### Calculated maximum zone-centre phonon frequency without LO shift, volume per atom, Young's modulus and elastic constant C44 for crystals of two elements

Below are maximum zone-centre phonon frequency without LO shift, volume per atom, Young's modulus and elastic constant C44 for 8 crystals of two elements. Every value is a calculated result. The calculations used CHGNet 0.3.0 and were run in the chgnet package.

```
crystal	max. phonon at Γ, no LO shift (cm⁻¹)	volume per atom (Å³)	Young's modulus (GPa)	C44 (GPa)
HfO2 (P4_2/mnm)	758.74	12.7	224.1	81.5
NbN (WC type)	513.96	11.1	170.0	67.1
SnO2 (P4_2/mnm)	661.47	12.6	147.1	54.1
AuPt (P4/mmm)	119.18	16.9	76.4	33.3
WC (WC type)	415.23	10.6	173.6	33.3
YMg (CsCl type)	161.01	27.5	25.2	17.1
ScAg (CsCl type)	102.66	20.4	16.1	12.1
LaS (rock salt)	171.69	25.4	51.7	11.6
```

The highest elastic constant C44 in the table is that of HfO2, 81.5 GPa. The lowest is that of LaS, 11.6 GPa. In this table, a higher Young's modulus tends to go with a higher elastic constant C44. The tendency has exceptions. WC and SnO2 are an example of an exception. Although the Young's modulus of WC is higher, at 173.6 GPa against 147.1 GPa, its elastic constant C44 is lower, at 33.3 GPa against 54.1 GPa.